Calculations with PBEsol in ABINIT gave the c-axis phonon-limited resistivity at 300 K, mean nearest-neighbour distance and electron–phonon coupling constant for 8 crystals that contain carbon, which are tabulated below.

| crystal | structure | c-axis phonon-limited resistivity at 300 K (μΩ cm) | mean nearest-neighbour distance (Å) | electron–phonon coupling λ |
|---|---|---|---|---|
| WMoC2 | P-6m2 | 10 | 2.186 | 0.16 |
| W2SiC | P-6m2 | 12 | 2.289 | 0.30 |
| Ta2C | CdI2 type | 13 | 2.178 | 0.18 |
| HfTaC2 | P4/mmm | 13 | 2.251 | 0.53 |
| Mo2GeC | P-6m2 | 14 | 2.297 | 0.34 |
| ZrTaC2 | P4/mmm | 15 | 2.264 | 0.57 |
| ZrWC2 | P-6m2 | 16 | 2.233 | 0.30 |
| ZrTiC2 | P4/mmm | 21 | 2.246 | 0.23 |

The mean nearest-neighbour distance ranged from 2.178 Å for Ta2C to 2.297 Å for Mo2GeC. In general, a larger mean nearest-neighbour distance went together with a larger electron–phonon coupling constant, although not in every case. Against this tendency, the mean nearest-neighbour distance of W2SiC (2.289 Å) exceeded that of HfTaC2 (2.251 Å), while the electron–phonon coupling constant of W2SiC, at 0.30, was smaller than that of HfTaC2, at 0.53.